For 18 films with (11-20) faces, the mean nearest-neighbour distance and density of states near the Fermi level were calculated with PBE using SIESTA 5.4.2, and the results are collected in the table below.

```
crystal            crystal structure   film  mean nearest-neighbour distance (Å)  DOS within 0.2 eV of the Fermi level (states/eV per atom)
AlAg(11-20)                     R-3m  5.9 Å                               2.6943                                                       0.31
AgAu(11-20)                     R-3m  5.8 Å                               2.8214                                                       0.28
Ag2F(11-20)                CdI2 type  6.1 Å                               2.4552                                                       0.14
AlCoNi(11-20)                   P3m1  6.5 Å                               2.4036                                                       1.11
Li2Ag(11-20)                     R3m  4.4 Å                               2.6633                                                       0.42
CoNiSi2Ge2(11-20)                R3m  7.8 Å                               2.3764                                                       0.49
Ca2N(11-20)                     R-3m  3.6 Å                               2.2014                                                       0.29
CdNiSe2(11-20)                   R3m  4.1 Å                               2.3885                                                       0.71
LiNiSO(11-20)                    R3m  9.1 Å                               1.9986                                                       0.47
VNiF(11-20)                      R3m  3.9 Å                               2.1248                                                       1.29
RhRu(11-20)                     R-3m  8.0 Å                               2.5806                                                       1.54
CdCu2Sn(11-20)                 P-6m2  6.3 Å                               2.5759                                                       0.49
Ti2O(11-20)                CdI2 type  4.5 Å                               1.9980                                                       1.04
TaN(11-20)                   WC type  5.8 Å                               2.1215                                                       0.60
CaAlSi(11-20)                  P-6m2  8.4 Å                               2.6988                                                       0.55
Ca2P(11-20)                     R-3m  6.2 Å                               2.7534                                                       0.53
Sr2N(11-20)                     R-3m  5.8 Å                               2.4036                                                       0.65
In2SbAs(11-20)                  R-3m  6.2 Å                               2.8551                                                       0.71
```

RhRu(11-20) tops the table for density of states near the Fermi level with 1.54 states/eV per atom, while Ag2F(11-20) comes last with 0.14 states/eV per atom. Sorting by density of states near the Fermi level does not bring the mean nearest-neighbour distance into any recognisable order.